Table of minimum direct gaps for crystals that contain germanium

This page collects calculated minimum direct gaps for 8 crystals that contain germanium. The calculations were carried out in PySCF 2.15.1 at the PBE0 level. The crystal structures had been relaxed with rev-vdW-DF2 before these calculations. Mean atomic masses are taken from the formulas and are not results of the calculations.

| crystal | minimum direct gap (eV) | mean atomic mass (u) |
|---|---|---|
| ZnGeSeS (P-6m2) | 1.7 | 62 |
| GeS (wurtzite) | 2.7 | 52 |
| Ge4Se3S (Pm) | 2.3 | 70 |
| GeSnTeSe (Pmn2_1) | 1.5 | 99 |
| GeS (Pnma) | 2.5 | 52 |
| GePbSeS (Pm) | 1.9 | 98 |
| GeTe (rock salt) | 1.1 | 100 |
| Ge3SnSe4 (Pm) | 2.0 | 82 |

Of all crystals in the table, GeTe has the smallest minimum direct gap (1.1 eV) and GeS (wurtzite) the largest (2.7 eV). A tendency can be seen for the mean atomic mass to be lower in crystals whose minimum direct gap is larger. An exception is found for Ge3SnSe4 and ZnGeSeS: the minimum direct gap of Ge3SnSe4 is larger (2.0 eV against 1.7 eV), yet its mean atomic mass is higher (82 u against 62 u). Averaged over the 5 crystals that contain sulfur, the minimum direct gap is 2.2 eV. For the remaining crystals, the average is 1.5 eV.